For 8 films that contain arsenic I calculated the work function and density of states near the Fermi level with PBE, using SIESTA. The results are in the table. The crystal structures had been relaxed with PBEsol before these calculations.

```
crystal          crystal structure    film  work function (eV)  DOS within 0.2 eV of the Fermi level (states/eV per atom)
ZnPtAs2(11-20)                 R3m   8.0 Å               4.599                                                      0.329
NiAs2(100)                    Pnnm   4.7 Å               4.680                                                      0.629
SrLaPd4As4(010)               C2/m   6.5 Å               3.666                                                      0.489
CsZr2As2(100)               I4/mmm   4.5 Å               2.409                                                      1.246
Ni2AsP(11-20)                P-6m2   7.0 Å               4.872                                                      0.434
GaAl3As4(11-20)              P-3m1   9.3 Å               5.098                                                      0.341
NbSiAs(100)                 P4/nmm  10.4 Å               4.294                                                      0.410
ZrRuAs(10-10)                P-62m  17.0 Å               3.254                                                      0.650
```

The density of states near the Fermi level and the work function tended to move in opposite directions: where the density of states near the Fermi level was higher, the work function was mostly smaller. This did not hold for NiAs2(100) compared with NbSiAs(100). With a higher density of states near the Fermi level of 0.629 states/eV per atom against 0.410 states/eV per atom, NiAs2(100) still had a larger work function, 4.680 eV against 4.294 eV. The lowest density of states near the Fermi level belonged to ZnPtAs2(11-20) (0.329 states/eV per atom) and the highest density of states near the Fermi level to CsZr2As2(100) (1.246 states/eV per atom).